# Crystals that contain silicon compared by effective electron mass, mean nearest-neighbour distance and density

The table lists the effective electron mass, mean nearest-neighbour distance and density of 6 crystals that contain silicon, which we calculate with PW91 in VASP.

| crystal | structure | electron mass (mₑ) | mean nearest-neighbour distance (Å) | density (g/cm³) |
|---|---|---|---|---|
| Zn4Si2GeSnN8 | P1 | 0.22 | 1.87 | 5.516 |
| TiSi3O8 | P2/m | 1.11 | 1.81 | 4.150 |
| SiGe | R-3m | 0.05 | 2.42 | 3.781 |
| SiGe3O8 | P2/m | 0.26 | 1.86 | 5.509 |
| Si3SnO8 | P2/m | 0.40 | 1.83 | 5.041 |
| TiCd2SiO6 | Fm-3m | 0.20 | 1.98 | 6.289 |

Of all crystals listed, TiSi3O8 shows the largest effective electron mass, at 1.11 mₑ, while SiGe shows the smallest, at 0.05 mₑ. Each crystal ranks in mean nearest-neighbour distance exactly opposite to its rank in effective electron mass. Averaged over the 3 crystals that contain germanium, the effective electron mass is 0.18 mₑ, compared with 0.57 mₑ for the rest.